For 7 crystals of space group P4/nmm, I calculated the band gaps with r2SCAN as implemented in VASP. The results are collected in the following table. The mean atomic mass in the table is not a result of the calculations but follows directly from the chemical formula.

```
crystal  mean atomic mass (u)  band gap (eV)
BaIF                     94.4            4.5
KCaBi                    96.1            1.4
SrMnSbF                  70.8            0.9
TlAgTe                  146.6            0.7
ReMoO6                   47.3            0.0
TiAl                     37.4            0.0
MnAlGe                   51.5            0.0
```

For BaIF and KCaBi I obtain nearly equal mean atomic masses (94.4 u and 96.1 u) but distinctly different band gaps, namely 4.5 eV and 1.4 eV. As a rule, though with some exceptions, I find a larger band gap for crystals whose mean atomic mass is higher. This does not hold for TlAgTe and BaIF. Although the mean atomic mass of TlAgTe is higher (146.6 u compared with 94.4 u), its band gap of 0.7 eV is smaller than the 4.5 eV of BaIF.